Listed below are the calculated density and mean nearest-neighbour distance of 6 crystals that contain zirconium. All values come from HSE06+D3 calculations carried out in VASP.

```
crystal,structure,density (g/cm³),mean nearest-neighbour distance (Å)
ZrSn3Se8,P-3m1,5.625,2.70
ZrSeS,P2/m,4.543,2.60
Zr2SeS3,P-3m1,4.132,2.58
Zr3HfS8,P-3m1,4.242,2.54
ZrTiS6,Pm,3.470,2.27
ZrMo2O8,P-3m1,3.777,1.77
```

On the whole, a higher density goes together with a larger mean nearest-neighbour distance in this table. An exception is found in Zr3HfS8 and Zr2SeS3: although the density of Zr3HfS8 is higher (4.242 g/cm³ against 4.132 g/cm³), its mean nearest-neighbour distance is smaller than that of Zr2SeS3 (2.54 Å against 2.58 Å). The largest mean nearest-neighbour distance in the table belongs to ZrSn3Se8, at 2.70 Å, and the smallest to ZrMo2O8, at 1.77 Å.